## Maximum atomic spin moment and density of states near the Fermi level of point defects in crystals that contain copper

For each of 7 point defects in crystals that contain copper, the maximum atomic spin moment and density of states near the Fermi level were calculated with LDA in GPAW 26.7.0 and entered in the table below. The crystal structures had been relaxed beforehand with PBEsol.

```
crystal	crystal structure	defect	max. spin moment of an atom (μB)	DOS within 0.4 eV of the Fermi level (states/eV per atom)
Cu	fcc	Mn-doped, cell of 27 atoms	3.28	0.33
Cu3Pt	Cu3Au type	11.1% Fe	2.72	0.48
SrTiCuH6	F-43m	Cu vacancy, cell of 35 atoms	0.55	0.62
Mn3CuAs2	P4mm	25% P	2.93	0.70
CoCu2Pt3	P3m1	16.7% Ir	1.77	0.85
Co3Cu2	P-3m1	16.7% Ru	1.58	0.91
NiCu	R-3m	25% Au	0.13	1.25
```

The density of states near the Fermi level ranges from 0.33 states/eV per atom for Mn-doped Cu to 1.25 states/eV per atom for NiCu with 25% Au. Sorting the table by maximum atomic spin moment shows the density of states near the Fermi level decreasing for the most part. A departure from this is found for CoCu2Pt3 with 16.7% Ir and the Cu vacancy in SrTiCuH6. Although the maximum atomic spin moment of CoCu2Pt3 with 16.7% Ir is larger (1.77 μB versus 0.55 μB), its density of states near the Fermi level is higher (0.85 states/eV per atom versus 0.62 states/eV per atom).